The distance to the site's neighbours and gap between filled and empty levels of iron-doped crystals

For 16 iron-doped crystals, the table gives the distance to the site's neighbours and gap between filled and empty levels. These are calculated values, obtained with r2SCAN in VASP 6.6.1.

```
crystal     crystal structure                      defect  mean distance to neighbours (Å)  gap between filled and empty levels (eV)
CrF3                     R-3c  Fe-doped, cell of 32 atoms                           1.9242                                     1.090
Al3As2P                  P3m1  Fe-doped, cell of 24 atoms                           2.4084                                     0.317
ScNbSi2O8               I-4m2  Fe-doped, cell of 36 atoms                           1.7488                                     0.000
InSb              zinc blende  Fe-doped, cell of 32 atoms                           2.6429                                     0.083
TiPN3                    Amm2  Fe-doped, cell of 30 atoms                           1.9509                                     0.439
Ga3In2As4P                R3m  Fe-doped, cell of 30 atoms                           2.4443                                     0.085
VSe                      Cmcm  Fe-doped, cell of 32 atoms                           2.6383                                     0.704
LiO                  P6_3/mmc  Fe-doped, cell of 72 atoms                           2.0331                                     0.000
AlGaAsP                   R3m  Fe-doped, cell of 28 atoms                           2.3921                                     0.473
Mg3BN3               P6_3/mmc  Fe-doped, cell of 42 atoms                           2.0952                                     0.000
AlGa2As3                 P3m1  Fe-doped, cell of 24 atoms                           2.4322                                     0.101
Si                    diamond  Fe-doped, cell of 32 atoms                           2.2561                                     0.657
Al3InN4                 P-43m  Fe-doped, cell of 32 atoms                           1.9677                                     2.109
PtS                  P4_2/mmc  Fe-doped, cell of 32 atoms                           2.2856                                     0.418
HfCoBi           half-Heusler  Fe-doped, cell of 24 atoms                           2.6801                                     0.000
AlGa4InP6                P3m1  Fe-doped, cell of 36 atoms                           2.3414                                     0.087
```

Taking only the 3 crystals that contain nitrogen, the mean gap between filled and empty levels is 0.849 eV. The remaining crystals average 0.309 eV. Sorting the crystals by gap between filled and empty levels does not put them in any recognizable order of distance to the site's neighbours.